**Point defects in crystals that contain selenium: maximum shift of a host atom and defect formation energy**

Below are 18 point defects in crystals that contain selenium with their maximum shift of a host atom and defect formation energy. Each value was calculated in UPET with PET-OMat-S.

| crystal | crystal structure | defect | max. shift of a host atom (Å) | defect formation energy (eV) |
|---|---|---|---|---|
| WSeS | – | S vacancy, sheet, cell of 35 atoms | 0.08 | 3.3 |
| Mg2Zn3SeS4 | R3m | Zn vacancy (site 3 of 3), cell of 39 atoms | 0.09 | 3.7 |
| Cd2SeS | Pm | S-on-Se antisite (site 4 of 4), cell of 32 atoms | 0.10 | 0.0 |
| Mg2SeS | Cm | Se-on-S antisite (site 1 of 3), cell of 36 atoms | 0.11 | 0.3 |
| Cd3HgSe4 | R3m | Se-on-Hg antisite, cell of 32 atoms | 0.14 | 1.5 |
| Zn2SeS | P3m1 | Zn vacancy (site 6 of 6), cell of 35 atoms | 0.16 | 2.9 |
| Sc2Se3 | R-3 | Sc interstitial, cell of 41 atoms | 0.19 | −1.8 |
| Al4CdP4Se | R3m | Al-on-P antisite (site 1 of 4), cell of 40 atoms | 0.22 | 3.4 |
| Al2Se3 | Cc | He interstitial, cell of 31 atoms | 0.24 | 0.5 |
| Ga2SeS | – | Ga-on-Se antisite, sheet, cell of 36 atoms | 0.27 | 3.0 |
| SrSe | rock salt | Se interstitial, cell of 33 atoms | 0.53 | 1.9 |
| ZnBeSe2 | R3m | H interstitial, cell of 29 atoms | 0.75 | 1.7 |
| Sn2Pb5Se3S4 | Imm2 | Pb interstitial, cell of 29 atoms | 0.94 | 2.1 |
| Cr2CdSe4 | spinel | Se interstitial, cell of 29 atoms | 1.25 | 1.7 |
| CdSe | zinc blende | Se interstitial, cell of 33 atoms | 1.26 | 2.7 |
| Pb7Se2S5 | C2/m | Pb interstitial, cell of 29 atoms | 1.48 | 2.4 |
| BaLiAgGeSe4 | I-4 | Li interstitial, cell of 33 atoms | 2.06 | −0.9 |
| Ba2CuSeO2 | P4/mmm | Ba interstitial, cell of 25 atoms | 2.81 | 1.3 |

The largest maximum shift of a host atom belongs to the Ba interstitial in Ba2CuSeO2 (2.81 Å). The smallest maximum shift of a host atom belongs to the S vacancy in WSeS (0.08 Å). In this table, the maximum shift of a host atom says little about the defect formation energy. Only neutral defects are included. The energies assume exchange of atoms with the pure elements.